# Calculated surface energy and mean nearest-neighbour distance of films that contain aluminium

The table below holds the surface energy and mean nearest-neighbour distance of 13 films that contain aluminium. All values were calculated with rigid-ion Morse in LAMMPS 22 Jul 2025.

\begin{tabular}{lrrrr}
\hline
crystal & crystal structure & film & surface energy (J/m²) & mean nearest-neighbour distance (Å) \\
\hline
ScZnAlO4(11-20) & R3m & 6.4 Å & 1.656 & 1.88 \\
Al2SiGeO7(010) & Cm & 11.8 Å & 2.483 & 1.68 \\
ScAlMgO4(11-20) & R3m & 4.9 Å & 1.726 & 1.89 \\
Sr3Al2O6(101) & I4/mmm & 7.4 Å & 0.997 & 2.01 \\
Al4GeO8(001) & C2/m & 7.6 Å & 2.210 & 1.75 \\
AlCuO2(11-20) & P6\_3/mmc & 5.7 Å & 1.336 & 1.79 \\
LiAlO2(001) & P4\_12\_12 & 6.3 Å & 1.984 & 1.73 \\
Al4SiO8(001) & C2/m & 14.8 Å & 2.604 & 1.73 \\
ScAlO3(11-20) & R-3 & 10.0 Å & 2.074 & 1.86 \\
Al2Si2O7(001) & C2/c & 13.2 Å & 2.387 & 1.61 \\
Al2O3(0001) & R-3c & 12.9 Å & 2.733 & 1.77 \\
Li5AlO4(010) & Pmmn & 9.6 Å & 1.025 & 1.83 \\
CaAl2O4(010) & P2\_1/m & 5.7 Å & 1.619 & 1.92 \\
\hline
\end{tabular}

As a tendency, crystals whose mean nearest-neighbour distance is larger have a lower surface energy. An exception is ScAlMgO4(11-20): its mean nearest-neighbour distance is larger than that of AlCuO2(11-20) (1.89 Å against 1.79 Å), yet its surface energy is higher (1.726 J/m² against 1.336 J/m²).